Calculated values of surface energy, mean nearest-neighbour distance, band gap and electron affinity for 10 films that contain magnesium follow. Method: HSE06. Program: unnamed code.

```
crystal,crystal structure,film,surface energy (J/m²),mean nearest-neighbour distance (Å),band gap (eV),electron affinity (eV)
Mg2SbN3(110),Cmc2_1,5.1 Å,1.8,1.9552,1.93,3.90
La2MgMnO6(11-20),R-3,5.5 Å,1.1,1.9490,2.95,3.92
Mg2ZnCdSe4(100),I-42m,14.8 Å,1.1,2.4623,1.49,5.15
Mg2AlAgS4(100),I-42m,11.3 Å,0.9,2.3041,2.52,4.40
Sr2MgSb2(100),Cmc2_1,7.1 Å,0.8,2.9864,0.76,3.27
MgZnTe2(110),I-42d,11.1 Å,0.3,2.6593,2.94,3.08
MgSiO3(110),Cmcm,7.7 Å,1.7,1.7551,4.50,2.50
Mg4VO5(001),I4/m,8.5 Å,1.0,2.0868,1.58,1.26
Mg2InCuS4(100),I-42m,11.2 Å,1.1,2.3926,2.37,3.39
MgGeO3(10-11),R-3,12.3 Å,1.7,1.8576,4.29,2.77
```

- A larger mean nearest-neighbour distance mostly goes with a lower surface energy in this table.
- Compare Mg2ZnCdSe4(100) and Mg2AlAgS4(100): mean nearest-neighbour distance 2.4623 Å against 2.3041 Å, surface energy 1.1 J/m² against 0.9 J/m². Despite the larger mean nearest-neighbour distance, Mg2ZnCdSe4(100) has the higher surface energy.
- For Mg2SbN3(110) and La2MgMnO6(11-20) the mean nearest-neighbour distance agrees closely (1.9552 Å, 1.9490 Å), while the surface energy differs clearly (1.8 J/m², 1.1 J/m²).